**Results for crystals of space group R-3m that contain antimony: volumes per atom**

For 16 crystals of space group R-3m that contain antimony, the volumes per atom were calculated with PBE, using VASP. The results are given in the table below. Unlike the other columns, the mean atomic mass is not calculated but taken from the formula. With PBE, volumes are typically a little larger than measured, and densities correspondingly a little too low.

| crystal | volume per atom (Å³) | mean atomic mass (u) |
|---|---|---|
| Au3Sb2 | 39.2 | 166.9 |
| HgSbSe2 | 26.3 | 120.1 |
| InSb2 | 30.9 | 119.4 |
| KNd2Sb3 | 66.6 | 115.5 |
| Ag3Sb2 | 24.7 | 113.4 |
| GaSb3 | 38.0 | 108.8 |
| ErSc2Sb3 | 27.9 | 103.7 |
| Ga2Sb3 | 26.5 | 100.9 |
| InSb2As3 | 25.4 | 97.2 |
| LiRhSb2 | 21.2 | 88.3 |
| Sb3S2 | 26.8 | 85.9 |
| CuSbSe4 | 22.9 | 83.5 |
| Al2Ga3Sb3 | 27.7 | 78.6 |
| BiSbS4 | 24.4 | 76.5 |
| SbS5 | 24.5 | 47.0 |
| HfSbH5 | 9.2 | 43.6 |

- The largest volume per atom in the table belongs to KNd2Sb3, at 66.6 Å³, and the smallest to HfSbH5, at 9.2 Å³.
- Crystals with a higher mean atomic mass tend to have a larger volume per atom as well.
- An exception is found in Ag3Sb2 and Al2Ga3Sb3: although the mean atomic mass of Ag3Sb2 is higher (113.4 u against 78.6 u), its volume per atom is smaller than that of Al2Ga3Sb3 (24.7 Å³ against 27.7 Å³).
- The tendency is also not followed by HgSbSe2 relative to GaSb3. At 120.1 u, the mean atomic mass of HgSbSe2 is higher than that of GaSb3 (108.8 u), whereas the volume per atom of HgSbSe2, at 26.3 Å³, is smaller than that of GaSb3, at 38.0 Å³.
- Although the mean atomic mass of KNd2Sb3 (115.5 u) is close to that of Ag3Sb2 (113.4 u), their volume per atom differs clearly: 66.6 Å³ against 24.7 Å³.